The 16 crystals that contain titanium in this table are compared by mean nearest-neighbour distance, density and minimum direct gap. The calculations used r2SCAN and were run in VASP 6.6.1.

| crystal | structure | mean nearest-neighbour distance (Å) | density (g/cm³) | minimum direct gap (eV) |
|---|---|---|---|---|
| TiSiO4 | Imm2 | 1.663 | 1.847 | 4.43 |
| Li2TiSiO5 | P4/nmm | 1.741 | 3.116 | 4.14 |
| TiGeN2O | Cm | 1.802 | 3.848 | 2.47 |
| ZrHfTiSiO8 | P2 | 1.879 | 5.496 | 3.09 |
| HfTiO4 | Cm | 1.908 | 6.080 | 3.62 |
| TiZnN2 | I-42d | 1.955 | 4.886 | 2.84 |
| LiTi2AlO6 | P4/mmm | 2.026 | 3.440 | 1.65 |
| Ca2TiSnO6 | P4mm | 2.051 | 4.563 | 2.99 |
| BaLaTiAlO6 | F-43m | 2.095 | 6.283 | 3.29 |
| PbTiO3 | cubic perovskite | 2.127 | 8.302 | 1.94 |
| BaTi3Pb2O9 | Cmmm | 2.137 | 7.487 | 2.17 |
| Ba2SrTi3O9 | P4/mmm | 2.139 | 5.750 | 2.41 |
| Y2Ti2S2O5 | I4/mmm | 2.154 | 4.240 | 1.18 |
| TiSi | zinc blende | 2.509 | 2.592 | 0.37 |
| TiSn3Se2S6 | C2 | 2.519 | 4.392 | 0.51 |
| HfTiSe4 | P2_1/m | 2.618 | 6.814 | 0.62 |

There is a general tendency for the mean nearest-neighbour distance to be smaller where the minimum direct gap is larger. The tendency does not hold for BaLaTiAlO6 and TiGeN2O. The minimum direct gap of BaLaTiAlO6, 3.29 eV, is larger than that of TiGeN2O, 2.47 eV, but its mean nearest-neighbour distance, 2.095 Å, is larger than the 1.802 Å of TiGeN2O. The 12 crystals that contain oxygen have a mean minimum direct gap of 2.78 eV. For the others the mean is 1.08 eV. No crystal in the table exceeds the minimum direct gap of TiSiO4, which is 4.43 eV, and none falls below that of TiSi, which is 0.37 eV.